# Results for crystals that contain lutetium: minimum direct gap, density and minimum optical phonon frequency

The table lists the minimum direct gap, density and minimum optical phonon frequency of 6 crystals that contain lutetium, calculated with WC in SIESTA.

```
crystal	minimum direct gap (eV)	density (g/cm³)	min. optical phonon at Γ (cm⁻¹)
LuScO3 (I4/mcm)	0.773	6.83	-357.9
LuYO3 (I4/mcm)	1.934	7.59	-287.0
LaLuO3 (I4/mcm)	2.264	8.35	-200.8
LuTaO4 (Cmmm)	2.604	9.14	-75.6
K2LiLuCl6 (R-3m)	4.982	2.97	-52.0
Rb2LiLuCl6 (R-3m)	5.071	3.47	-32.3
```

The order of the crystals by minimum optical phonon frequency matches their order by minimum direct gap in every position. The minimum optical phonon frequency of Rb2LiLuCl6, −32.3 cm⁻¹, is the highest in the table, and that of LuScO3, −357.9 cm⁻¹, is the lowest.

The table reports imaginary frequencies with a negative sign. Any such mode means that the structure, as given, is not stable.